# Computed bulk moduli of crystals that contain palladium

Below are 10 crystals that contain palladium. Their bulk moduli come from LDA calculations carried out in the unnamed plane-wave code. The formula alone fixes the mean atomic mass, so this column is not a calculated result.

```
crystal  structure  bulk modulus (GPa)  mean atomic mass (u)
PdTe      P6_3/mmc                 126                117.01
PdSb      P6_3/mmc                 131                114.09
PdIn     CsCl type                 150                110.62
MnPd     CsCl type                 170                 80.68
Pd3In        Pm-3m                 192                108.52
Cu3Pd        Pm-3m                 199                 74.26
CuPd     CsCl type                 207                 84.98
CuPd          R-3m                 207                 84.98
NbPd          R-3m                 213                 99.66
Cr3PdN       Pm-3m                 305                 55.28
```

- The bulk modulus ranges from 126 GPa for PdTe to 305 GPa for Cr3PdN.
- Comparing any two crystals, the one with the higher bulk modulus usually has the lower mean atomic mass.
- NbPd and MnPd go against this tendency: NbPd has the higher bulk modulus (213 GPa against 170 GPa), yet its mean atomic mass, 99.66 u, is higher than that of MnPd, 80.68 u.